**Films with (001) faces: maximum atomic spin moment and work function**

The maximum atomic spin moment and work function below were calculated for 6 films with (001) faces with LDA, using SIESTA. Relaxation of the structures was done earlier with PBEsol, not with the method used here.

\begin{tabular}{lrrrr}
\hline
crystal & crystal structure & film & max. spin moment of an atom (μB) & work function (eV) \\
\hline
KFeCl3(001) & Pnma & 21.3 Å & 3.475 & 4.2 \\
Fe2Si(001) & I4/mmm & 4.4 Å & 2.037 & 4.5 \\
FeSi(001) & P2\_13 & 8.8 Å & 1.555 & 4.6 \\
Fe2MoB4(001) & Immm & 6.3 Å & 1.422 & 4.8 \\
MnFe2Ni3(001) & P2/m & 12.2 Å & 2.803 & 4.9 \\
NiPd(001) & C2/m & 13.0 Å & 0.824 & 5.2 \\
\hline
\end{tabular}

Where the work function is larger, the maximum atomic spin moment is usually smaller. Compare MnFe2Ni3(001) and FeSi(001): the work function of MnFe2Ni3(001) is larger (4.9 eV against 4.6 eV), but its maximum atomic spin moment is larger (2.803 μB against 1.555 μB). At 3.475 μB, the maximum atomic spin moment of KFeCl3(001) is the largest in the table. At 0.824 μB, that of NiPd(001) is the smallest.